## Computed Fermi velocity and density of states near the Fermi level of crystals of two elements

For 8 crystals of two elements, Fermi velocity and density of states near the Fermi level were calculated with r2SCAN+D4 in VASP. The table sums up what came out. The crystal structures had been relaxed beforehand with PBE.

| crystal | structure | mean Fermi velocity (×10⁵ m/s) | DOS within 0.2 eV of the Fermi level (states/eV per atom) |
|---|---|---|---|
| NaSb | zinc blende | 3.000 | 1.99 |
| Si3C | P3m1 | 4.858 | 0.18 |
| Ca2N | R-3m | 5.139 | 0.27 |
| BaCu | CsCl type | 5.410 | 0.91 |
| CuAu | P4/mmm | 11.922 | 0.30 |
| InAg3 | Cu3Au type | 12.815 | 0.30 |
| MgAu | CsCl type | 14.008 | 0.27 |
| AlIn | P4/mmm | 15.066 | 0.41 |

We could not find any clear link between Fermi velocity and density of states near the Fermi level in these results. For Fermi velocity, the range runs from 3.000 ×10⁵ m/s for NaSb up to 15.066 ×10⁵ m/s for AlIn.